Table of in-plane Young's modulus and minimum direct gap for single layers

Below are 15 single layers, each with its in-plane Young's modulus and minimum direct gap as calculated with PBEsol+D3 in SIESTA 5.4.2.

| crystal | in-plane Young's modulus (N/m) | minimum direct gap (eV) |
|---|---|---|
| CuCl | 16.0 | 1.6 |
| CuBr | 20.3 | 2.0 |
| CuI | 30.1 | 2.5 |
| CdBr2 | 30.4 | 3.6 |
| CdCl2 | 30.5 | 4.2 |
| CdF2 | 45.1 | 3.9 |
| GaInSe2 | 58.7 | 1.8 |
| GaTe | 60.8 | 2.0 |
| Bi2Te3 | 61.1 | 1.3 |
| Bi2Se3 | 65.4 | 1.4 |
| GaInS2 | 66.4 | 2.3 |
| BiSbSe3 | 67.9 | 1.1 |
| Bi2S3 | 68.8 | 1.5 |
| GaSe | 71.9 | 2.3 |
| GaS | 83.2 | 3.0 |

Knowing the in-plane Young's modulus of a crystal in this table tells us little about its minimum direct gap. The in-plane Young's modulus of CuI is 30.1 N/m, that of CdCl2 30.5 N/m, close to each other. Yet the minimum direct gap is 2.5 eV for CuI and 4.2 eV for CdCl2. The in-plane Young's modulus ranges from 16.0 N/m for CuCl up to 83.2 N/m for GaS.